I ran PET-OMat-S+D3(BJ) calculations in UPET for 12 crystals that contain lutetium. The table gives their maximum zone-centre phonon frequency without LO shift and elastic constant C13.

\begin{tabular}{lrrr}
\hline
crystal & structure & max. phonon at Γ, no LO shift (cm⁻¹) & C13 (GPa) \\
\hline
LuCuBiI & P3m1 & 165.27 & 29 \\
LuTaO4 & R-3m & 710.89 & 183 \\
LuCuIN & P3m1 & 574.04 & 44 \\
Lu2SeS2 & P-3m1 & 295.80 & 17 \\
LuTlPI & R3m & 261.87 & 11 \\
LuVS4 & I4\_1/amd & 514.44 & 45 \\
LuCuAsI & P3m1 & 258.48 & 30 \\
LuCuSbI & P3m1 & 206.60 & 27 \\
LuScCl6 & R3 & 308.17 & 4 \\
LuScB2S6 & R-3 & 832.52 & 56 \\
LaLuO3 & P-6m2 & 619.36 & 50 \\
LuCuPI & P3m1 & 382.83 & 34 \\
\hline
\end{tabular}

LuTaO4 comes out with the highest elastic constant C13, 183 GPa. At the other end is LuScCl6, with 4 GPa. Crystals with a higher maximum zone-centre phonon frequency without LO shift mostly have a higher elastic constant C13 as well. It is a tendency, not a strict rule.

LuScCl6 is one case that doesn't fit. Its maximum zone-centre phonon frequency without LO shift of 308.17 cm⁻¹ is higher than the 165.27 cm⁻¹ of LuCuBiI. Its elastic constant C13 of 4 GPa is lower than the 29 GPa of LuCuBiI. Likewise, Lu2SeS2 and LuCuAsI do not follow it. For maximum zone-centre phonon frequency without LO shift, Lu2SeS2 comes out at 295.80 cm⁻¹ and LuCuAsI at 258.48 cm⁻¹, so Lu2SeS2 has the higher maximum zone-centre phonon frequency without LO shift. For elastic constant C13, Lu2SeS2 gives 17 GPa and LuCuAsI gives 30 GPa, so the elastic constant C13 of Lu2SeS2 is lower. In the series LuCuPI 34 GPa, LuCuAsI 30 GPa, LuCuSbI 27 GPa, LuCuBiI 29 GPa, one element moves down its group. The elastic constant C13 goes up at some steps and down at others.

Keep in mind that these calculations say nothing about whether each crystal can actually be made. A few are known only on paper.